For 11 crystals that contain selenium we calculated the density, minimum direct gap and formation energy with r2SCAN, using the unnamed code, and the results are collected in the table below.

| crystal | structure | density (g/cm³) | minimum direct gap (eV) | formation energy (eV/atom) |
|---|---|---|---|---|
| MgZn5Se2S4 | P3m1 | 4.18 | 2.2 | -1.0424 |
| Mg2Cd3Te3Se2 | Cm | 4.87 | 1.6 | -0.8790 |
| Ca3PbSe4 | Pmmm | 4.92 | 2.4 | -1.8969 |
| BiSbSe4 | Cmcm | 5.12 | 0.5 | -0.0839 |
| Cd6TeSe2S3 | Cm | 5.21 | 0.9 | -0.7440 |
| WMoSe6 | P4/n | 5.24 | 0.8 | -0.2081 |
| ZnSnPbSe4 | I-4 | 5.33 | 1.4 | -0.4922 |
| Cd2HgSeS2 | Imm2 | 5.89 | 0.7 | -0.6138 |
| LaInSe3 | Pnma | 6.07 | 1.3 | -1.4885 |
| SrAgBiSe3 | P2_1/m | 6.44 | 1.2 | -0.9814 |
| Pb7SeS6 | C2/m | 7.55 | 0.7 | -0.6882 |

The minimum direct gap tends to run against the formation energy, being smaller for most crystals whose formation energy is higher. A counterexample is ZnSnPbSe4, whose formation energy (-0.4922 eV/atom) is higher than that of Cd6TeSe2S3 (-0.7440 eV/atom) but whose minimum direct gap (1.4 eV) is larger than the value for Cd6TeSe2S3 (0.9 eV). The comparison of Mg2Cd3Te3Se2 and LaInSe3 does not fit the tendency either, since Mg2Cd3Te3Se2 has the higher formation energy, -0.8790 eV/atom against -1.4885 eV/atom, while its minimum direct gap is larger, 1.6 eV against 1.3 eV for LaInSe3.